## Change in volume per atom, substitution energy and distance to the site's neighbours across a set of point defects in crystals that contain nitrogen

The table below lists the change in volume per atom, substitution energy and distance to the site's neighbours of 9 point defects in crystals that contain nitrogen, which I calculated with PET-OMat-S+D3(BJ) in UPET 0.3.1.

```
crystal    crystal structure                                                                defect  change in volume (%)  substitution energy (eV)  mean distance to neighbours (Å)
GaAl3N4                Pm-3m                                            Zn-doped, cell of 32 atoms                 1.106                       1.5                             2.09
Si3N4                   P31c                                            Ce-doped, cell of 28 atoms                 6.382                       2.6                             2.15
YAlN2                   R-3m                                            Zn-doped, cell of 28 atoms                -2.411                       3.8                             2.31
Al3GaB2N6                 Cm                                            Sn-doped, cell of 36 atoms                 2.271                       4.6                             2.02
Si3Ge3N8                  R3                                             B-doped, cell of 28 atoms                -2.303                       2.6                             1.62
NbZn2BiN4                 Pm  Pb-doped, −0.75% biaxial strain in the (010) plane, cell of 32 atoms                -0.114                       0.3                             2.47
CaLi3MnN3                R-3                                            Sb-doped, cell of 32 atoms                 0.908                       3.7                             2.51
Ge3N4                 P6_3/m                                            Al-doped, cell of 28 atoms                 0.214                      -1.5                             1.85
SiGeSnN4                  Cc                                            In-doped, cell of 28 atoms                 0.857                       1.2                             2.06
```

Plotting the distance to the site's neighbours against the substitution energy for these crystals gave no clear pattern.

Defect energies were computed for neutral defects, with atoms exchanged with the pure elements.